Computed outward shift of the neighbours and gap between filled and empty levels in a set of oxygen vacancies

The following values of outward shift of the neighbours and gap between filled and empty levels were obtained by calculation for 13 oxygen vacancies. All calculations used PBEsol as implemented in the unnamed plane-wave code.

| crystal | crystal structure | defect | mean outward shift of neighbours (Å) | gap between filled and empty levels (eV) |
|---|---|---|---|---|
| ZrHfSi2O8 | C2/m | O vacancy (site 4 of 4), cell of 35 atoms | -0.271 | 1.6 |
| CdSnO3 | R32 | O vacancy (4-fold site), cell of 29 atoms | -0.154 | 0.0 |
| InGaZnO4 | R3m | O vacancy (next to 1 Ga and 3 Zn), cell of 27 atoms | -0.107 | 0.6 |
| HfCdO3 | R3c | O vacancy, cell of 69 atoms | -0.087 | 1.4 |
| Mg2ZnCdO4 | Pm | O vacancy (next to 1 Cd, 1 Mg and 2 Zn), +0.8% biaxial strain in the (001) plane, cell of 31 atoms | -0.083 | 1.6 |
| NbGa2SbO8 | Cm | O vacancy (site 8 of 8), cell of 35 atoms | -0.073 | 1.0 |
| Ba2TaBiO6 | R-3 | O vacancy, cell of 39 atoms | -0.058 | 1.4 |
| MgZnO2 | R-3m | O vacancy, cell of 51 atoms | -0.056 | 1.8 |
| Mg2Al3GaO8 | R-3m | O vacancy (next to 3 Al and 1 Mg), cell of 27 atoms | -0.039 | 2.0 |
| Al2Ga2GeO8 | C2/m | O vacancy (next to 2 Al and 1 Ge), cell of 38 atoms | 0.018 | 2.2 |
| ZrO2 | Pca2_1 | O vacancy (3-fold site), cell of 23 atoms | 0.020 | 0.8 |
| ThO2 | Pnma | O vacancy (3-fold site), cell of 23 atoms | 0.058 | 0.4 |
| K2TaNbO6 | Pmm2 | O vacancy (site 4 of 5), cell of 29 atoms | 0.165 | 0.0 |

Of all entries, the O vacancy in K2TaNbO6 has the largest outward shift of the neighbours (0.165 Å) and the O vacancy in ZrHfSi2O8 the smallest (-0.271 Å). In this table the gap between filled and empty levels and the outward shift of the neighbours show no clear relation.